The table below lists the band gap and volume per atom of 10 crystals that contain calcium. All values were calculated with PBE in GPAW 26.7.0.

| crystal | structure | band gap (eV) | volume per atom (Å³) |
|---|---|---|---|
| CaPbSe2 | P4/mmm | 0.69 | 28.4 |
| CaRuSeO2 | P4/mmm | 0.00 | 16.2 |
| CaMg4Sc | P-6m2 | 0.00 | 25.6 |
| Ca2ZrHfS6 | R3 | 1.60 | 23.9 |
| CaHCl | P6_3/mmc | 3.72 | 17.4 |
| CaB6 | Pm-3m | 0.00 | 10.2 |
| CaMgCuS3 | P-62m | 0.00 | 21.1 |
| CaAlCuAs2 | Pmmm | 0.00 | 26.1 |
| CaCo4O8 | R-3m | 0.00 | 11.7 |
| CaTi2O5 | Pmmn | 3.04 | 13.4 |

I looked for a link between band gap and volume per atom but found none that was clear in these data.